## Table of calcium-doped crystals with distance to the site's neighbours, change in volume per atom and maximum gap near the Fermi level

The table lists distance to the site's neighbours, change in volume per atom and maximum gap near the Fermi level for 6 calcium-doped crystals. I calculated all values with LDA in VASP 6.6.1.

| crystal | crystal structure | defect | mean distance to neighbours (Å) | change in volume (%) | max. gap near the Fermi level (eV) |
|---|---|---|---|---|---|
| SnS2 | CdI2 type | Ca-doped, cell of 27 atoms | 2.71 | −2.10 | 0.508 |
| ScIn3O6 | R3 | Ca-doped, cell of 40 atoms | 2.27 | 1.47 | 2.241 |
| Y3ScO6 | R3 | Ca-doped, cell of 30 atoms | 2.33 | 0.10 | 4.464 |
| AgI | rock salt | Ca-doped, cell of 32 atoms | 3.04 | 1.47 | 0.228 |
| GeC7 | P-43m | Ca-doped, cell of 64 atoms | 2.02 | 1.14 | 1.173 |
| NaGe3P3 | Pmc2_1 | Ca-doped, cell of 28 atoms | 2.93 | −0.39 | 0.721 |

A larger maximum gap near the Fermi level tends to go with a smaller distance to the site's neighbours, though not in every case. Ca-doped Y3ScO6 and Ca-doped GeC7 go against this. Ca-doped Y3ScO6 has the larger maximum gap near the Fermi level (4.464 eV against 1.173 eV), yet its distance to the site's neighbours is larger: 2.33 Å against 2.02 Å.